Table: volume per atom, density of states near the Fermi level, density and formation energy of crystals of space group I4/mmm

Here are volume per atom, density of states near the Fermi level, density and formation energy for 10 crystals of space group I4/mmm. None of these are measured. They were calculated with HSE06 in the unnamed code.

| crystal | volume per atom (Å³) | DOS within 0.2 eV of the Fermi level (states/eV per atom) | density (g/cm³) | formation energy (eV/atom) |
|---|---|---|---|---|
| InAg4Sn2Sb | 23.9 | 0.4 | 7.8 | 0.220 |
| InAu4Sn2Sb | 23.1 | 0.4 | 11.3 | -0.055 |
| InCu4Sn2Sb | 20.0 | 0.4 | 7.6 | 0.217 |
| Pd3Pt | 14.9 | 1.3 | 14.3 | -0.015 |
| CuPt8 | 14.8 | 0.7 | 20.3 | -0.090 |
| TaV6 | 13.8 | 1.2 | 8.4 | 0.014 |
| LaO2 | 13.5 | 0.3 | 7.0 | -2.268 |
| V7Ru | 12.9 | 0.8 | 7.3 | -0.243 |
| NiCu3 | 11.5 | 0.3 | 9.0 | 0.066 |
| Ni8W | 10.9 | 0.6 | 11.0 | 0.138 |

The largest volume per atom in the table belongs to InAg4Sn2Sb. The smallest belongs to Ni8W. Knowing the formation energy of a crystal here does not help to guess its volume per atom. Going down a group gives this series: InCu4Sn2Sb 20.0 Å³, InAg4Sn2Sb 23.9 Å³, InAu4Sn2Sb 23.1 Å³. The volume per atom shows no steady trend. For the 3 crystals that contain indium, the mean volume per atom comes to 22.3 Å³. For all other crystals, it comes to 13.2 Å³.